In this example, 12 crystals of space group R3m are compared. Their lattice thermal conductivity at 300 K, elastic constant C12, maximum zone-centre phonon frequency without LO shift and transverse speed of sound were calculated with PBEsol, using VASP 6.6.1.

| crystal | lattice thermal conductivity at 300 K (W/(m K)) | C12 (GPa) | max. phonon at Γ, no LO shift (cm⁻¹) | transverse speed of sound (km/s) |
|---|---|---|---|---|
| ScAl2GaN4 | 10.9 | 131.3 | 746.3 | 5.6 |
| ScAl2InN4 | 8.9 | 138.8 | 707.6 | 5.0 |
| Al3Ga2As3P2 | 31.5 | 47.4 | 442.3 | 3.4 |
| Zn2BeS3 | 22.1 | 59.1 | 584.6 | 3.3 |
| Al2GaIn2P5 | 27.9 | 49.6 | 445.4 | 3.3 |
| AlInP2 | 35.4 | 50.5 | 417.7 | 3.2 |
| Al4Sb3P | 19.5 | 36.9 | 413.8 | 2.8 |
| Ga5Sb3P2 | 15.0 | 35.2 | 349.1 | 2.7 |
| Zn5TeSeS3 | 9.0 | 50.9 | 327.9 | 2.5 |
| AlTlAsP | 16.0 | 42.5 | 407.9 | 2.4 |
| InAlSb2 | 13.3 | 31.6 | 307.0 | 2.2 |
| Al2GaIn2Sb5 | 10.7 | 32.7 | 316.0 | 2.2 |

As a rule, crystals with a higher maximum zone-centre phonon frequency without LO shift are seen to have a higher transverse speed of sound as well, although there are exceptions. The trend does not hold everywhere. Compared with Al3Ga2As3P2, Zn2BeS3 has a higher maximum zone-centre phonon frequency without LO shift (584.6 cm⁻¹ against 442.3 cm⁻¹), but its transverse speed of sound is lower (3.3 km/s against 3.4 km/s).